### Calculated band gaps for crystals that contain yttrium

We consider 15 crystals that contain yttrium. Their band gaps were computed in VASP 6.6.1 at the HSEsol level and are listed below. Each structure had first been relaxed with a different method, r2SCAN. One column differs in kind. The mean atomic mass follows from the formula and is not a calculated result.

| crystal | structure | band gap (eV) | mean atomic mass (u) |
|---|---|---|---|
| Y3InP4 | Pm-3m | 0.0 | 63.18 |
| Y3TlP4 | Pm-3m | 0.0 | 74.37 |
| LiYCu2P2 | P-3m1 | 0.0 | 47.48 |
| Li2LaYCu4P4 | P-3m1 | 0.0 | 51.65 |
| YSc2AlN4 | Pmm2 | 1.3 | 32.73 |
| YScGa2N4 | P4mm | 1.5 | 41.17 |
| YSc2GaN4 | Cm | 1.6 | 38.07 |
| YSc2Ga2N5 | R3m | 1.8 | 38.83 |
| YAlIn2N4 | I-42m | 2.2 | 50.19 |
| YAlIn2N4 | I-4 | 2.2 | 50.19 |
| YTaO4 | P-4m2 | 3.8 | 55.64 |
| LuYV2O8 | I-4 | 4.2 | 41.15 |
| Y4Ti3SnO14 | R-3m | 4.6 | 38.27 |
| Y4Hf3SnO14 | R-3m | 5.1 | 56.08 |
| Cs2NaYCl6 | Fm-3m | 6.4 | 59.04 |

A similar mean atomic mass does not imply a similar band gap. For YSc2Ga2N5 the values are 38.83 u and 1.8 eV. For Y4Ti3SnO14 they are 38.27 u and 4.6 eV. The table gives no sign of a clear link between the mean atomic mass and the band gap.